Below are calculated values of the elastic constant C11, estimated Vickers hardness and elastic constant C12 for 10 crystals that contain antimony. The method throughout was SevenNet-l3i5, run in SevenNet.

\begin{tabular}{lrrr}
\hline
crystal & C11 (GPa) & estimated Vickers hardness (GPa) & C12 (GPa) \\
\hline
Ga5SbAs3P (R3m) & 103.8 & 4.37 & 42.6 \\
Al5SbAs3P (R3m) & 105.8 & 4.49 & 40.7 \\
AlGa4InSb6 (P3m1) & 56.2 & 2.46 & 23.1 \\
InSb (zinc blende) & 49.4 & 1.80 & 31.8 \\
GaIn2Sb3 (P3m1) & 56.6 & 2.07 & 26.9 \\
In5SbAs3P (R3m) & 73.5 & 3.08 & 31.2 \\
In2SbP (P3m1) & 67.2 & 2.80 & 30.9 \\
AlGa2Sb2As (P3m1) & 68.2 & 3.03 & 27.2 \\
GaB2SbP2 (P3m1) & 147.1 & 8.30 & 47.0 \\
Al3BSb3As (R3m) & 91.7 & 3.83 & 37.0 \\
\hline
\end{tabular}

- By and large, the elastic constant C11 rises with the estimated Vickers hardness. Crystals whose estimated Vickers hardness is higher tend to have an elastic constant C11 that is higher.
- AlGa4InSb6 goes against this: its estimated Vickers hardness is higher than that of GaIn2Sb3 (2.46 GPa against 2.07 GPa), yet its elastic constant C11 is lower (56.2 GPa against 56.6 GPa).
- Of the crystals listed, 5 contain indium. Their mean estimated Vickers hardness is 2.44 GPa, whilst the others come to 4.80 GPa.

Whether every crystal here can actually be made is not something these calculations tell us. Some are known only on paper.